### Volume per atom, shear modulus and bulk modulus across crystals with the rock-salt structure

The table lists the volume per atom, shear modulus and bulk modulus of 9 crystals with the rock-salt structure, calculated with MS2 in GPAW 26.7.0.

| crystal | volume per atom (Å³) | shear modulus (GPa) | bulk modulus (GPa) |
|---|---|---|---|
| PbTe | 33.30 | 28 | 44 |
| PbSe | 28.69 | 30 | 52 |
| CeS | 22.49 | 51 | 95 |
| AgCl | 21.25 | 7 | 50 |
| GeS | 19.46 | 52 | 70 |
| TaC | 11.00 | 231 | 349 |
| ZnO | 9.74 | 72 | 191 |
| MgO | 9.34 | 131 | 165 |
| NiO | 9.19 | 88 | 215 |

Crystals with a larger volume per atom mostly have a lower bulk modulus. TaC breaks the pattern relative to MgO. Its volume per atom is larger (11.00 Å³ against 9.34 Å³), and still its bulk modulus is higher (349 GPa against 165 GPa).